This table collects the basal-plane product of resistivity and mean free path and minimum optical phonon frequency of 7 crystals that contain platinum. Each value was calculated in GPAW 26.7.0 with PBEsol.

| crystal | structure | basal-plane product of resistivity and mean free path (×10⁻¹⁶ Ω m²) | min. optical phonon at Γ (cm⁻¹) |
|---|---|---|---|
| Al2PtRu | P4/mmm | 20.794 | 134 |
| BaCdPt | P-6m2 | 20.603 | 52 |
| Pt2Si | I4/mmm | 17.240 | 135 |
| Al2CuPt | P3m1 | 8.964 | 80 |
| Pt2SiGe | P4/mmm | 8.857 | -29 |
| Ga2PtRh | P4/mmm | 7.839 | 75 |
| FePt | P4/mmm | 6.830 | 168 |

The highest minimum optical phonon frequency in the table belongs to FePt (168 cm⁻¹), the lowest to Pt2SiGe (-29 cm⁻¹). No clear trend connects the minimum optical phonon frequency with the basal-plane product of resistivity and mean free path among these crystals.

The table reports imaginary frequencies with a negative sign. Where one appears, the structure is unstable in its present form.